Calculated values of minimum direct gap and electron affinity for films with (001) faces

For 6 films with (001) faces, the minimum direct gap and electron affinity were calculated with HSE06 using the unnamed plane-wave code. The results are tabulated below.

| crystal | crystal structure | film | minimum direct gap (eV) | electron affinity (eV) |
|---|---|---|---|---|
| ScVO4(001) | I4_1/a | 5.3 Å | 4.722 | 4.269 |
| Ag2SO3(001) | P2_1/c | 14.1 Å | 4.141 | 2.973 |
| GeN2(001) | Pa-3 | 11.7 Å | 2.929 | 3.071 |
| BaTiS4(001) | C2/c | 8.3 Å | 2.348 | 3.381 |
| Sr2NF(001) | Fd-3m | 5.3 Å | 1.359 | 1.385 |
| Sr3SiO(001) | Pnma | 7.0 Å | 0.504 | 1.597 |

ScVO4(001) had the largest electron affinity, at 4.269 eV, and Sr2NF(001) the smallest, at 1.385 eV. The electron affinity mostly rose with the minimum direct gap across the table. Against this, Ag2SO3(001) had a larger minimum direct gap than BaTiS4(001) (4.141 eV and 2.348 eV), while its electron affinity was smaller (2.973 eV and 3.381 eV).